# Calculated change in volume per atom and density of states near the Fermi level for point defects in crystals that contain niobium

For 16 point defects in crystals that contain niobium we calculated the change in volume per atom and density of states near the Fermi level with PBEsol in GPAW, and the table collects the results.

| crystal | crystal structure | defect | change in volume (%) | DOS within 0.4 eV of the Fermi level (states/eV per atom) |
|---|---|---|---|---|
| NbAl2Ru | I-4m2 | 20% Zr | 1.22 | 0.480 |
| Nb2CN | Imm2 | 25% S | 5.39 | 0.454 |
| Ti2NbAl3 | P-3m1 | In-doped, cell of 36 atoms | 0.90 | 0.672 |
| Hf3Nb2Al3 | P6_3/mcm | Mo-doped, cell of 32 atoms | -0.59 | 0.699 |
| TaNbGa6 | P4/mmm | Zn-doped, cell of 32 atoms | -0.25 | 0.190 |
| NbSi2C3 | P3m1 | 11.1% Y | 1.20 | 0.309 |
| TiNb3Al2C2 | P3m1 | Ge-doped, cell of 32 atoms | -0.43 | 0.361 |
| NbSiC2 | R3m | 25% Al | 1.81 | 0.354 |
| TiNb7N8 | Pmm2 | 14.3% Ta | 0.12 | 0.272 |
| Ti2NbAl12Mo | Pmmm | Ga-doped, cell of 32 atoms | -0.03 | 0.301 |
| NbP | WC type | 5.56% Cr, +1.5% biaxial strain in the (0001) plane | -0.78 | 0.337 |
| TiNbSi4 | F222 | Zr-doped, cell of 36 atoms | 1.06 | 0.270 |
| TiNbAl6 | P4/mmm | Sn-doped, cell of 32 atoms | 1.38 | 0.300 |
| TaNbC | P3m1 | 25% V | -2.51 | 0.418 |
| Nb3C2I | P-3m1 | 16.7% W | -1.83 | 0.511 |
| NbC | I4/mmm | 12.5% S, +1.6% biaxial strain in the (001) plane | 2.55 | 0.310 |

The density of states near the Fermi level and the change in volume per atom seem unrelated for these crystals, at least in any way the table makes clear.